**Crystals that contain aluminium: minimum direct gap, density and volume per atom**

For 11 crystals that contain aluminium, the minimum direct gap, density and volume per atom were calculated with PBEsol+D3(BJ) using GPAW 26.7.0. The results are collected in the following table. Unlike the other columns, the mean atomic mass is derived from the formula alone and not from the calculations.

```
crystal,mean atomic mass (u),minimum direct gap (eV),density (g/cm³),volume per atom (Å³)
AlBP2 (R3m),24.9,1.52,2.67,15.481
AlInP2 (R3m),50.9,1.70,3.81,22.215
AlB3N4 (P-43m),14.4,3.43,3.48,6.889
AlAuTe2 (I-42d),119.8,0.43,6.98,28.515
GaAlP2 (R3m),39.7,1.90,3.28,20.097
Al3Sb2As (I-4m2),66.6,0.94,4.22,26.173
AlN (rock salt),20.5,5.83,4.17,8.162
InAlN2 (I-42d),42.5,1.44,5.64,12.500
GaAlN2 (P3m1),31.2,2.83,4.69,11.029
AlAuO2 (P6_3/mmc),64.0,1.72,9.65,11.014
AlBiO3 (cubic perovskite),56.8,1.88,9.04,10.436
```

The highest density in the table belongs to AlAuO2 (9.65 g/cm³), whereas the lowest density is found for AlBP2 (2.67 g/cm³). The density and the mean atomic mass show a broad tendency to go together. Crystals with a higher density mostly also have a higher mean atomic mass. A counterexample is provided by AlN and GaAlP2. The former has the higher density, 4.17 g/cm³ as opposed to 3.28 g/cm³, but the lower mean atomic mass, 20.5 u as opposed to 39.7 u. Since density is mean atomic mass over volume per atom, heavier atoms can be outweighed by a larger volume per atom. This is the case for GaAlP2, whose volume per atom of 20.097 Å³ exceeds the 8.162 Å³ of AlN, making GaAlP2 the less dense of the two. Although the density of Al3Sb2As (4.22 g/cm³) is close to that of AlN (4.17 g/cm³), the two differ clearly in mean atomic mass, with 66.6 u against 20.5 u. The 3 crystals that contain phosphorus have a mean density of 3.25 g/cm³, compared with 5.98 g/cm³ for the remaining ones.